## Overview of bulk modulus and volume per atom in crystals of space group Pmn2_1

The table lists the bulk modulus and volume per atom of 10 crystals of space group Pmn2_1, calculated with PET-OMat-S in UPET.

```
crystal,bulk modulus (GPa),volume per atom (Å³)
In2SbAs,42,32.942
AlNiPtAs,131,15.162
HfGeO4,207,11.224
NiPdB2,201,9.367
Ga2CoCu,117,13.133
Mn2Ir2SiSn,107,15.476
MoGeO5,155,12.665
W3MoN4,357,10.307
TiTaSiGe,140,16.245
NiPdSiGe,136,14.412
```

The bulk modulus generally runs against the volume per atom: a larger volume per atom mostly comes with a lower bulk modulus. The tendency does not hold for TiTaSiGe and Ga2CoCu. With 16.245 Å³ against 13.133 Å³, TiTaSiGe leads in volume per atom, while its bulk modulus of 140 GPa is higher than the 117 GPa of Ga2CoCu. The largest volume per atom in the table belongs to In2SbAs (32.942 Å³), the smallest to NiPdB2 (9.367 Å³).